## Crystals that contain germanium and their calculated formation energy, density and volume per atom

The table below gives the formation energy, density and volume per atom of 8 crystals that contain germanium. I calculated all values with r2SCAN in VASP.

| crystal | structure | formation energy (eV/atom) | density (g/cm³) | volume per atom (Å³) |
|---|---|---|---|---|
| MgGeO3 | Pnma | -2.305 | 5.25 | 9.170 |
| GeO2 | fluorite | -1.097 | 6.48 | 8.931 |
| Ac4LiHgGe2 | R-3m | -0.483 | 8.44 | 31.013 |
| NiPdGe | Amm2 | -0.376 | 9.72 | 13.532 |
| NiIrGe2 | Pmc2_1 | -0.327 | 11.35 | 14.496 |
| HfSi2GeSe8 | P3m1 | -0.114 | 2.65 | 48.997 |
| Ge2Sb2Te5 | Cm | -0.043 | 5.95 | 31.820 |
| SiGe | Ama2 | 0.014 | 3.92 | 21.335 |

Crystals with a higher formation energy mostly have a larger volume per atom as well. Compared with Ac4LiHgGe2, NiIrGe2 has a higher formation energy, -0.327 eV/atom against -0.483 eV/atom. Its volume per atom, however, is smaller: 14.496 Å³ for NiIrGe2 and 31.013 Å³ for Ac4LiHgGe2. Of the crystals in the table, HfSi2GeSe8 has the largest volume per atom (48.997 Å³) and GeO2 the smallest (8.931 Å³).